The following table contains the band gap on the k-point mesh and net spin moment per atom of 10 crystals of space group R-3m that contain cobalt. None of the values are measured. They were obtained from calculations with PBE+U in VASP. Gaps under 0.1 eV are given as zero.

\begin{tabular}{lrr}
\hline
crystal & gap on the k-point mesh (eV) & net moment per atom (μB) \\
\hline
Cs2HfCo3F12 & 3.22 & 0.167 \\
Rb2HfCo3F12 & 3.21 & 0.167 \\
Li4AlCo3O8 & 2.45 & 0.000 \\
Cs4Fe3CoF12 & 2.31 & 0.450 \\
Rb2Co3SnF12 & 1.98 & 0.500 \\
BaV3CoO8 & 1.41 & 0.462 \\
Fe3Co3O8 & 1.24 & 0.643 \\
GdCd2Co9 & 0.00 & 0.516 \\
Na4Co3BiO8 & 0.00 & 0.500 \\
Eu2Ga2Co15 & 0.00 & 0.430 \\
\hline
\end{tabular}

- A larger band gap on the k-point mesh usually goes together with a smaller net spin moment per atom in this table.
- A case that does not fit is that of Rb2Co3SnF12 and Eu2Ga2Co15. The band gap on the k-point mesh is 1.98 eV for Rb2Co3SnF12 and 0.00 eV for Eu2Ga2Co15, and the net spin moment per atom is 0.500 μB and 0.430 μB, so the crystal with the larger band gap on the k-point mesh here has the larger net spin moment per atom.
- Another case that runs against the tendency involves Fe3Co3O8 and Na4Co3BiO8. The band gap on the k-point mesh is larger for Fe3Co3O8, at 1.24 eV, than for Na4Co3BiO8, at 0.00 eV, whereas the net spin moment per atom is larger for Fe3Co3O8 (0.643 μB) than for Na4Co3BiO8 (0.500 μB).
- Of all the entries, Li4AlCo3O8 shows the smallest net spin moment per atom and Fe3Co3O8 the largest, with values of 0.000 μB and 0.643 μB respectively.